Band gaps of crystals that contain sodium

The band gaps of 10 crystals that contain sodium are shown below. They were computed with VASP at the PBE+rVV10L level. All structures were first relaxed with PBE. The values were then calculated on these structures. The mean atomic mass is not a calculated result. It follows from the chemical formula.

```
crystal      structure  mean atomic mass (u)  band gap (eV)
NaLaHf2O6        I-42m                 61.49            3.9
Rb3Na2Br5       I4/mmm                 70.19            3.7
NaLaZr2O6        I-42m                 44.03            3.7
NaLaO2        I4_1/amd                 48.47            3.0
Na2PbO2           C2/c                 57.04            1.8
NaBiSe2          Fd-3m                 97.48            1.4
Na2BiSbSe4        Imma                 86.58            1.0
Na4BiSb3Se8       R-3m                 81.12            0.9
NaSn2As2          C2/m                 82.05            0.0
Na3W5              R32                123.52            0.0
```

Most crystals with a larger band gap show a lower mean atomic mass. The tendency does not hold for NaLaHf2O6 and NaLaO2. The band gap of NaLaHf2O6 is larger: 3.9 eV against 3.0 eV. But its mean atomic mass is higher: 61.49 u against 48.47 u. The table holds 3 crystals that contain lanthanum. The mean band gap is 3.5 eV for these and 1.3 eV for the rest.

Not every crystal listed here is known to be possible to make. Calculations of this kind cannot decide this, and some of the crystals exist only on paper.